# Films with (11-20) faces: surface energy and mean nearest-neighbour distance

The table lists surface energy and mean nearest-neighbour distance for 12 films with (11-20) faces, calculated with PET-OMAD-S in UPET 0.3.1.

| crystal | crystal structure | film | surface energy (J/m²) | mean nearest-neighbour distance (Å) |
|---|---|---|---|---|
| ScTaC2(11-20) | R-3m | 4.8 Å | 3.597 | 2.1576 |
| GaP(11-20) | R-3m | 5.8 Å | 0.897 | 2.2606 |
| CdZnS2(11-20) | R3m | 3.9 Å | 0.347 | 2.2983 |
| NiAs(11-20) | NiAs type | 3.6 Å | 0.797 | 2.3012 |
| Ni2Ge(11-20) | P6_3/mmc | 6.0 Å | 1.452 | 2.3827 |
| Zn2TeSe(11-20) | P3m1 | 6.3 Å | 0.292 | 2.4410 |
| GaAuTeSe(11-20) | R3m | 6.4 Å | 0.151 | 2.4630 |
| GeSnPCl(11-20) | R3m | 5.9 Å | 0.473 | 2.4782 |
| IrRu(11-20) | R-3m | 8.1 Å | 3.217 | 2.5736 |
| PtRh(11-20) | R-3m | 6.8 Å | 2.389 | 2.6004 |
| In3SbAs2(11-20) | P3m1 | 8.8 Å | 0.445 | 2.6604 |
| Ag(11-20) | R-3m | 5.7 Å | 1.205 | 2.7521 |

No consistent trend links mean nearest-neighbour distance and surface energy in these data. The surface energy is highest for ScTaC2(11-20) (3.597 J/m²) and lowest for GaAuTeSe(11-20) (0.151 J/m²).